For 20 films with (100) faces that contain silicon, the density of states near the Fermi level, mean nearest-neighbour distance and work function were calculated with PBE using the unnamed plane-wave code, and the results are collected in the table below.

```
crystal	crystal structure	film	DOS within 0.2 eV of the Fermi level (states/eV per atom)	mean nearest-neighbour distance (Å)	work function (eV)
ZrHf2TiSi4(100)	–	11 Å, Ti at the surface	0.58	2.60	3.970
Y2AlSi2(100)	Immm	12.2 Å	0.60	2.68	3.575
WMoSi4(100)	–	9 Å, Mo at the surface	0.48	2.54	4.284
LaIrSi3(100)	I4mm	4.3 Å	0.65	2.54	4.126
ZrTiSi2(100)	–	8 Å, Ti at the surface	0.60	2.51	3.715
NiPdSiGe(100)	Pmn2_1	10.0 Å	0.40	2.36	4.577
LaCu2Si2(100)	I4/mmm	4.2 Å	0.41	2.50	3.710
CuIr3Si2(100)	–	8 Å, Cu at the surface	0.64	2.43	4.871
Mo2SiGe(100)	P2_1	9.9 Å	0.78	2.52	4.259
Pt2SiGe(100)	–	8 Å, Ge at the surface	0.29	2.47	4.919
MoSiGe(100)	I4mm	11.5 Å	0.60	2.61	4.696
LaSiGe(100)	I-4m2	6.4 Å	0.59	2.69	3.486
Si2Ge3Sn6Pb(100)	C2	13.3 Å	0.22	2.68	4.451
Si4Ge4SnC(100)	Imm2	5.7 Å	0.33	2.26	4.518
TaWSi2GeSn(100)	–	8 Å, Sn at the surface	0.58	2.66	4.520
Co2NiSi6(100)	I4/mmm	7.6 Å	0.54	2.31	4.984
TaWSi2Ge2(100)	–	8 Å, Ge at the surface	0.68	2.61	4.321
NbSi2(100)	I4/mmm	8.2 Å	0.53	2.59	4.454
CoNiSiGe(100)	P2_1	9.2 Å	0.63	2.30	4.671
NiRuSiSn(100)	Pmn2_1	3.7 Å	0.60	2.37	4.591
```

The highest density of states near the Fermi level in the table belongs to Mo2SiGe(100), at 0.78 states/eV per atom, and the lowest to Si2Ge3Sn6Pb(100), at 0.22 states/eV per atom. There is no obvious connection between the work function and the density of states near the Fermi level of these crystals.